Change in volume per atom, distance to the site's neighbours and substitution energy across point defects in crystals that contain aluminium

Here are 18 point defects in crystals that contain aluminium. We calculated their change in volume per atom, distance to the site's neighbours and substitution energy with MACE-MPA-0, using MACE.

\begin{tabular}{lrrrrr}
\hline
crystal & crystal structure & defect & change in volume (\%) & mean distance to neighbours (Å) & substitution energy (eV) \\
\hline
Al2O3 & R3m & P-doped, cell of 35 atoms & 6.61 & 2.26 & 8.765 \\
Sr3AlO & Pm-3m & Cl-doped, cell of 40 atoms & 3.83 & 2.83 & 2.959 \\
Al2Ru & I4/mmm & Au-doped, cell of 27 atoms & 1.59 & 2.84 & 1.981 \\
YAl3 & P6\_3/mmc & Sn-doped, cell of 24 atoms & 1.34 & 3.06 & 0.327 \\
AlGa2N3 & Immm & Ti-doped, cell of 30 atoms & 0.64 & 2.11 & -2.854 \\
Sc2Al2InN5 & R-3m & Ga-doped, cell of 40 atoms & 0.50 & 2.15 & 2.196 \\
Al2PN & R-3m & S-doped, cell of 28 atoms & 0.42 & 2.46 & -0.850 \\
Al6SbAs5 & P3m1 & Ge-doped, cell of 48 atoms & 0.40 & 2.48 & 1.428 \\
AlAs & NiAs type & Zn-doped, cell of 36 atoms & 0.12 & 2.67 & 0.642 \\
Al6As5P & Cm & Ga-doped, cell of 36 atoms & 0.10 & 2.47 & 0.293 \\
Al4CoNi3 & P4/mmm & Fe-doped, cell of 64 atoms & -0.06 & 2.46 & 0.342 \\
TaNbAl6 & C2/m & Ge-doped, cell of 24 atoms & -0.07 & 2.81 & 0.503 \\
AlGa3In4N8 & P3m1 & Sn-doped, cell of 48 atoms & -0.15 & 2.08 & 0.214 \\
AlMo3 & Pm-3n & Ru-doped, cell of 32 atoms & -0.18 & 2.77 & 1.322 \\
Al4RhRu3 & Im-3m & Cu-doped, cell of 32 atoms & -0.19 & 2.64 & 1.351 \\
Mn2AlB2 & Cmmm & C-doped, cell of 25 atoms & -0.75 & 1.67 & 1.739 \\
AlGaFeCo & P4mm & Si-doped, cell of 32 atoms & -1.16 & 2.41 & -0.771 \\
ZrAl & WC type & V-doped, cell of 36 atoms & -1.25 & 2.96 & 0.901 \\
\hline
\end{tabular}

Which crystal has the largest distance to the site's neighbours? That's Sn-doped YAl3, at 3.06 Å. The smallest belongs to C-doped Mn2AlB2, at 1.67 Å. Sort by the substitution energy and look at the distance to the site's neighbours. It jumps around. No clear relation. Mean distance to the site's neighbours: 2.20 Å for the 4 crystals that contain nitrogen, 2.60 Å for the others.

These are neutral defects. Any atom added or removed comes from or goes to the pure element.